**Crystals with the fluorite structure and their lattice parameter a and bulk modulus**

Listed here are 15 crystals with the fluorite structure together with their lattice parameter a and bulk modulus. The calculations used MACE-MPA-0 as implemented in MACE 0.3.16.

| crystal | a (Å) | bulk modulus (GPa) |
|---|---|---|
| SrBr2 | 7.441 | 28 |
| TbH2 | 5.229 | 95 |
| SrI2 | 8.050 | 24 |
| AuSn2 | 6.803 | 68 |
| NiPt2 | 5.772 | 176 |
| HgF2 | 5.671 | 95 |
| TiO2 | 4.831 | 234 |
| ZrO2 | 5.158 | 231 |
| PtSn2 | 6.560 | 84 |
| CoSi2 | 5.379 | 194 |
| MgF2 | 4.969 | 99 |
| PbF2 | 6.011 | 63 |
| NbH2 | 4.553 | 231 |
| ZrS2 | 6.264 | 102 |
| SrCl2 | 7.029 | 37 |

As a rule, the entries with a larger lattice parameter a are those with a lower bulk modulus. Compare NiPt2 with TbH2. NiPt2 has the larger lattice parameter a, 5.772 Å against 5.229 Å, and still its bulk modulus of 176 GPa is higher than the 95 GPa of TbH2. The series SrCl2 37 GPa, SrBr2 28 GPa, SrI2 24 GPa replaces one element by the next one down its group. The bulk modulus drops at each step.